# Calculated density of states near the Fermi level and maximum atomic spin moment for crystals with the Heusler structure that contain platinum

For 9 crystals with the Heusler structure that contain platinum I calculated the density of states near the Fermi level and maximum atomic spin moment with r2SCAN, using VASP. The results are in the table below.

<table>
<tr><th>crystal</th><th>DOS within 0.2 eV of the Fermi level (states/eV per atom)</th><th>max. spin moment of an atom (μB)</th></tr>
<tr><td>MnPt2Sn</td><td>0.40</td><td>4.13</td></tr>
<tr><td>MnPt2Sb</td><td>0.45</td><td>4.19</td></tr>
<tr><td>MnGaPt2</td><td>0.45</td><td>4.02</td></tr>
<tr><td>FeCoPt2</td><td>0.68</td><td>3.34</td></tr>
<tr><td>FePd2Pt</td><td>0.68</td><td>3.50</td></tr>
<tr><td>FeCo2Pt</td><td>0.78</td><td>3.06</td></tr>
<tr><td>NbCo2Pt</td><td>0.86</td><td>1.82</td></tr>
<tr><td>Co2PtGe</td><td>0.89</td><td>1.64</td></tr>
<tr><td>NiPt2Ru</td><td>1.05</td><td>1.83</td></tr>
</table>

Of all entries, NiPt2Ru has the highest density of states near the Fermi level, at 1.05 states/eV per atom, and MnPt2Sn has the lowest, at 0.40 states/eV per atom. Sorting by maximum atomic spin moment puts the crystals roughly, but not exactly, in order of falling density of states near the Fermi level. MnPt2Sb does not fit the trend. Compared with MnPt2Sn, its maximum atomic spin moment is larger (4.19 μB against 4.13 μB), while its density of states near the Fermi level is higher (0.45 states/eV per atom against 0.40 states/eV per atom). Averaged over the 3 crystals that contain manganese, the density of states near the Fermi level is 0.43 states/eV per atom, against 0.82 states/eV per atom for the rest.